The table lists the electron affinity, surface energy and ionisation energy of 9 films that contain germanium. All values were calculated with PBE in VASP.

| crystal | crystal structure | film | electron affinity (eV) | surface energy (J/m²) | ionisation energy (eV) |
|---|---|---|---|---|---|
| BaGeF6(11-20) | R-3m | 11.2 Å | 3.47 | 0.21 | 8.99 |
| ZrGeO4(100) | I-4m2 | 7.7 Å | 3.91 | 0.74 | 6.59 |
| AuGe2SbTe5(11-20) | P3m1 | 4.2 Å | 3.99 | 0.09 | 4.29 |
| GeSn3C2(11-20) | P3m1 | 3.8 Å | 4.14 | 0.58 | 4.75 |
| Si2GeC(11-20) | R3m | 3.5 Å | 4.17 | 0.43 | 4.80 |
| GeSe2(100) | Fdd2 | 9.8 Å | 4.27 | 0.24 | 5.45 |
| ZnGeN2(11-20) | P3m1 | 4.8 Å | 5.15 | 1.18 | 5.61 |
| GeO2(010) | Pbcn | 8.1 Å | 6.45 | 1.20 | 7.73 |
| GeSnO4(100) | Pmn2_1 | 4.6 Å | 6.66 | 1.58 | 6.78 |

GeSnO4(100) has the highest surface energy of the table, 1.58 J/m². AuGe2SbTe5(11-20) has the lowest, 0.09 J/m². The electron affinity and the surface energy tend to rise together. This holds for most, though not necessarily all, entries. GeSe2(100) does not fit this pattern when set beside ZrGeO4(100). Its electron affinity is larger, 4.27 eV against 3.91 eV. Its surface energy is lower, 0.24 J/m² against 0.74 J/m². Split the table into the 3 crystals that contain oxygen and the others. The mean surface energy is 1.17 J/m² in the first group. It is 0.45 J/m² in the second.